### Calculated mean nearest-neighbour distance, elastic constant C11 and density of crystals of two elements

For this exercise we take 14 crystals of two elements and tabulate their mean nearest-neighbour distance, elastic constant C11 and density, values that were calculated with r2SCAN+D4 using VASP.

| crystal | mean nearest-neighbour distance (Å) | C11 (GPa) | density (g/cm³) |
|---|---|---|---|
| MgI2 (R-3m) | 2.9223 | 49.5 | 4.42 |
| CdSe (zinc blende) | 2.6480 | 64.3 | 5.56 |
| Bi2Te3 (R-3m) | 3.1027 | 68.7 | 7.54 |
| ZnTe (zinc blende) | 2.6356 | 70.3 | 5.68 |
| Bi2Se3 (R-3m) | 2.8978 | 84.8 | 7.45 |
| GaSb (zinc blende) | 2.6449 | 85.2 | 5.58 |
| AuSb2 (fluorite) | 2.9472 | 86.9 | 9.28 |
| In2O (Pn-3m) | 2.1717 | 90.3 | 6.47 |
| In2Au (antifluorite) | 2.8357 | 97.5 | 10.09 |
| InP (zinc blende) | 2.5482 | 98.5 | 4.75 |
| Ga2Au (antifluorite) | 2.6296 | 101.4 | 9.98 |
| GaS (R-3m) | 2.3301 | 109.2 | 3.88 |
| GaP (zinc blende) | 2.3518 | 144.6 | 4.17 |
| InN (zinc blende) | 2.1610 | 179.2 | 6.88 |

The elastic constant C11 and the mean nearest-neighbour distance tend to move in opposite directions: where the elastic constant C11 is higher, the mean nearest-neighbour distance is usually smaller. AuSb2 and CdSe go against this tendency. AuSb2 has the higher elastic constant C11 (86.9 GPa against 64.3 GPa), yet its mean nearest-neighbour distance is larger: 2.9472 Å against 2.6480 Å. Of all the crystals in the table, InN has the highest elastic constant C11, 179.2 GPa, and MgI2 the lowest, 49.5 GPa.